Each of the 10 films that contain indium in the table was calculated with PBE using ABINIT 10.8.3, and the columns give their electron affinity, surface energy, ionisation energy and band gap.

```
crystal          crystal structure    film  electron affinity (eV)  surface energy (J/m²)  ionisation energy (eV)  band gap (eV)
Sc2AlIn2N5(010)               Imm2   9.1 Å                   2.824                    0.9                     4.1           1.27
In2AsP(11-20)                 P3m1   4.3 Å                   3.522                    0.4                     5.4           1.92
InP(110)               zinc blende   8.4 Å                   4.024                    0.6                     5.2           1.22
InBP2(11-20)                   R3m   3.7 Å                   4.196                    0.1                     5.4           1.16
In3SbP2(010)                  Imm2  13.1 Å                   4.217                    0.6                     4.6           0.39
InN(110)               zinc blende   3.6 Å                   4.305                    1.0                     5.4           1.14
AlGaIn2N4(010)                  Cm   5.0 Å                   4.555                    1.5                     5.3           0.70
GaInN2(11-20)                 P3m1  10.2 Å                   4.689                    1.2                     5.4           0.72
AlGaInP3(11-20)               P3m1   6.0 Å                   4.820                    0.7                     5.5           0.66
In2O3(10-11)                  R-3c   9.2 Å                   5.718                    1.3                     6.6           0.88
```

The largest electron affinity in the table belongs to In2O3(10-11) (5.718 eV), the smallest to Sc2AlIn2N5(010) (2.824 eV). Crystals with a larger electron affinity tend to have a smaller band gap, although the trend is not without exceptions. In2O3(10-11) and In3SbP2(010) show that the rule can fail. The electron affinity is larger for In2O3(10-11) (5.718 eV) than for In3SbP2(010) (4.217 eV), whereas the band gap is larger for In2O3(10-11) (0.88 eV) than for In3SbP2(010) (0.39 eV). In electron affinity, InBP2(11-20) and In3SbP2(010) hardly differ (4.196 eV against 4.217 eV). In band gap, however, they are well apart, at 1.16 eV and 0.39 eV.